### Crystals that contain sulfur: maximum zone-centre phonon frequency without LO shift, elastic constant C11 and volume per atom

None of the numbers in this table were measured. They are the maximum zone-centre phonon frequency without LO shift, elastic constant C11 and volume per atom of 9 crystals that contain sulfur, computed with MACE-MPA-0+D3(BJ) in MACE.

| crystal | structure | max. phonon at Γ, no LO shift (cm⁻¹) | C11 (GPa) | volume per atom (Å³) |
|---|---|---|---|---|
| In2SeS | R3m | 272.7 | 73.6 | 28.72 |
| SnS2 | CdI2 type | 319.8 | 141.6 | 22.20 |
| TiSn4S10 | P-3m1 | 361.9 | 141.0 | 21.47 |
| LiInS2 | R-3m | 306.1 | 143.6 | 18.10 |
| In4Se3S | P3m1 | 264.6 | 70.0 | 29.48 |
| GaIn3Se2S2 | R3m | 285.6 | 76.4 | 27.08 |
| Zn2Be3Cd2S7 | R3m | 604.9 | 118.4 | 18.44 |
| In4TeSe2S | R3m | 250.7 | 56.1 | 30.38 |
| Ga4Se3S | P3m1 | 314.0 | 96.8 | 24.20 |

The elastic constant C11 ranges from 56.1 GPa for In4TeSe2S up to 143.6 GPa for LiInS2. As a rule of thumb, the volume per atom runs against the elastic constant C11 here. A crystal whose elastic constant C11 is higher mostly has a volume per atom that is smaller.

Compare SnS2 and Zn2Be3Cd2S7: the elastic constant C11 is higher for SnS2 (141.6 GPa, against 118.4 GPa), while the volume per atom is larger (22.20 Å³, against 18.44 Å³). If we separate the 5 crystals that contain selenium from the rest, the mean elastic constant C11 comes to 74.6 GPa for that group and 136.2 GPa for the others.